### Calculated elastic constant C12 and effective electron mass of crystals of space group P-6m2 that contain sulfur

The elastic constant C12 and effective electron mass of 8 crystals of space group P-6m2 that contain sulfur were calculated with PBE+D3(BJ) by means of the unnamed code. The values are reported in the table below.

| crystal | C12 (GPa) | electron mass (mₑ) |
|---|---|---|
| MoSeS | 47.22 | 0.6 |
| WMo3S8 | 54.58 | 0.6 |
| WSeS | 44.41 | 0.6 |
| WMoS4 | 54.07 | 0.6 |
| Al2SeS | 26.97 | 0.5 |
| GaInS2 | 26.13 | 0.2 |
| In2SeS | 22.47 | 0.1 |
| GaTlS2 | 23.78 | 0.1 |

The effective electron mass tends to be larger where the elastic constant C12 is higher. At one end of the range lies WMo3S8, with an elastic constant C12 of 54.58 GPa, and at the other end lies In2SeS, with an elastic constant C12 of 22.47 GPa. When the 3 crystals that contain molybdenum are taken separately, their elastic constants C12 average 51.96 GPa. The other crystals average 28.75 GPa.